The table lists the maximum shift of a host atom and outward shift of the neighbours of 14 point defects in crystals that contain antimony, calculated with LDA in CP2K 2026.2.

| crystal | crystal structure | defect | max. shift of a host atom (Å) | mean outward shift of neighbours (Å) |
|---|---|---|---|---|
| Sb4Se3S3 | Pm | Sb vacancy (next to 3 S and 3 Se), cell of 39 atoms | 1.858 | -0.268 |
| BiSbTe2Se | P1 | Bi vacancy (next to 2 Se and 4 Te), cell of 29 atoms | 0.340 | -0.042 |
| GaAlSb2 | Pm | Sb-on-Ga antisite (site 2 of 3), cell of 24 atoms | 0.299 | 0.241 |
| GeBiSbTe4 | R3m | Te-on-Ge antisite, cell of 28 atoms | 0.297 | 0.282 |
| TiCdSb2S6 | R3 | Sb vacancy (site 2 of 2), cell of 29 atoms | 0.261 | -0.020 |
| Al2Ga2Sb3As | Pm | Ga-on-Sb antisite (site 1 of 3), cell of 32 atoms | 0.218 | -0.140 |
| Bi3SbTe6 | – | Te vacancy (site 5 of 6), sheet, cell of 19 atoms | 0.160 | -0.071 |
| Al2SbAs | P-4m2 | Sb-on-As antisite, cell of 32 atoms | 0.143 | 0.143 |
| TiSb2 | I4/mcm | Sb vacancy, cell of 23 atoms | 0.139 | 0.063 |
| GeSb2Te4 | R3m | Sb-on-Ge antisite, cell of 28 atoms | 0.138 | 0.106 |
| Ge2SbAsTe5 | P3m1 | Sb-on-As antisite, cell of 36 atoms | 0.138 | 0.109 |
| Sb2Se3 | R-3m | Sb-on-Se antisite (6-fold site), cell of 35 atoms | 0.125 | 0.020 |
| BiSb3Se6 | – | Se vacancy (site 1 of 6), sheet, cell of 19 atoms | 0.119 | -0.055 |
| GeBi3SbTe7 | P3m1 | Bi-on-Te antisite (site 2 of 7), cell of 36 atoms | 0.051 | -0.032 |

The Sb vacancy in Sb4Se3S3 has the largest maximum shift of a host atom in the table, 1.858 Å, and the Bi-on-Te antisite in GeBi3SbTe7 the smallest maximum shift of a host atom, 0.051 Å. No clear trend connects outward shift of the neighbours with maximum shift of a host atom in this table. Of the crystals, 4 contain selenium. Their mean maximum shift of a host atom is 0.611 Å, against 0.184 Å for the others.